Table of formation energy and lattice parameter a for crystals of space group P6_3/mmc that contain platinum

Below you'll find 7 crystals of space group P6_3/mmc that contain platinum with their formation energy and lattice parameter a. These are calculated values. The method was PBE, run in CP2K 2026.2.

\begin{tabular}{lrr}
\hline
crystal & formation energy (eV/atom) & a (Å) \\
\hline
Pt2Si3 & -0.4884 & 3.940 \\
Zr3Pt & -0.4164 & 6.091 \\
LiPt2Sn & -0.4040 & 4.545 \\
Hf3Pt & -0.3988 & 5.965 \\
Pt2Si & -0.3979 & 4.091 \\
NiPtGe & -0.2074 & 4.263 \\
Pt2Ge & -0.1838 & 4.259 \\
\hline
\end{tabular}

Sorting by lattice parameter a doesn't bring the formation energy into any clear order.